The table below lists the ionisation energy, band gap and electron affinity of 17 films with (100) faces, all calculated with r2SCAN in GPAW. We took structures that had already been relaxed with PBEsol.

```
crystal,crystal structure,film,ionisation energy (eV),band gap (eV),electron affinity (eV)
BaLiGaP2(100),I-4m2,7.9 Å,3.9,0.1,3.766
Al5As4P(100),Imm2,4.0 Å,6.0,2.3,3.642
Pb2SeS(100),Pmn2_1,8.6 Å,4.7,1.3,3.404
Al2GaP2N(100),Imm2,9.0 Å,5.4,1.2,4.244
AlGa2As2P(100),I-4m2,4.0 Å,5.7,2.0,3.678
Cd4HgTe5(100),Imm2,9.2 Å,5.4,1.7,3.782
AlGaS3(100),C2/m,15.1 Å,6.6,1.4,5.270
KCu3S2(100),C2/m,19.8 Å,3.5,0.6,2.917
Cd2Pb3Te5(100),C2/m,6.4 Å,4.8,0.3,4.527
HfO2(100),P4_2/nmc,10.7 Å,6.0,4.3,1.677
Al2GaP3(100),I-4m2,3.9 Å,6.1,2.5,3.640
Al2In3As5(100),Imm2,4.2 Å,5.6,1.9,3.638
MgAs2O6(100),P4_2/mnm,6.7 Å,8.8,2.7,6.092
SiGe3(100),P-4m2,"13.9 Å, H-capped",4.5,1.1,3.439
LiGaSeS(100),Pmn2_1,9.7 Å,6.0,2.4,3.634
AlGa2P3(100),I-4m2,3.9 Å,6.0,2.3,3.664
SnPb2TeSe2(100),Immm,4.3 Å,4.2,0.7,3.426
```

MgAs2O6(100) stands out with the highest ionisation energy, 8.8 eV, whereas the lowest value, 3.5 eV, is found for KCu3S2(100). The band gap and the ionisation energy broadly rise together: a larger band gap usually comes with a higher ionisation energy.

Al5As4P(100) and AlGaS3(100) run against this tendency. Although the band gap of Al5As4P(100) is larger, 2.3 eV as against 1.4 eV, its ionisation energy (6.0 eV) is lower than that of AlGaS3(100) (6.6 eV). HfO2(100) likewise breaks the pattern when set beside Al2GaP3(100). With 4.3 eV, its band gap is larger than the 2.5 eV of Al2GaP3(100), but its ionisation energy (6.0 eV) is lower than that of Al2GaP3(100) (6.1 eV). The 4 crystals that contain arsenic have a mean ionisation energy of 6.5 eV, compared with 5.2 eV for the others.